Using VASP 6.6.1 at the PBEsol level, we calculated the maximum atomic spin moment, density and mean nearest-neighbour distance of 12 crystals of space group P3m1. The results are tabulated below.

```
crystal         max. spin moment of an atom (μB)  density (g/cm³)  mean nearest-neighbour distance (Å)
Co5Pd3SiGe3                                  0.6              9.6                                2.390
CdCu2O3                                      0.2              6.3                                1.987
EuInCdSb2                                    6.6              7.1                                2.988
Co6Cu5Ru3                                    1.6             10.0                                2.478
Fe2Co5Pd3                                    2.5             10.0                                2.479
Co3SnO4                                      2.3              6.0                                1.940
Co4PtRu2Si2Ge2                               1.0              9.8                                2.374
CoAg                                         1.7             10.1                                2.522
EuZnCdP2                                     6.6              6.3                                2.603
TiAlN2                                       0.3              3.8                                1.922
InCo3CuAg                                    1.3              9.8                                2.517
Ti4MoAs4C                                    0.4              6.7                                2.467
```

- Crystals with a larger maximum atomic spin moment generally have a larger mean nearest-neighbour distance as well, although the trend is not without exceptions.
- Compare Co3SnO4 with Ti4MoAs4C: the former has the larger maximum atomic spin moment, at 2.3 μB against 0.4 μB, but its mean nearest-neighbour distance of 1.940 Å is smaller than the 2.467 Å of Ti4MoAs4C.
- The largest mean nearest-neighbour distance in the table belongs to EuInCdSb2, at 2.988 Å, and the smallest to TiAlN2, at 1.922 Å.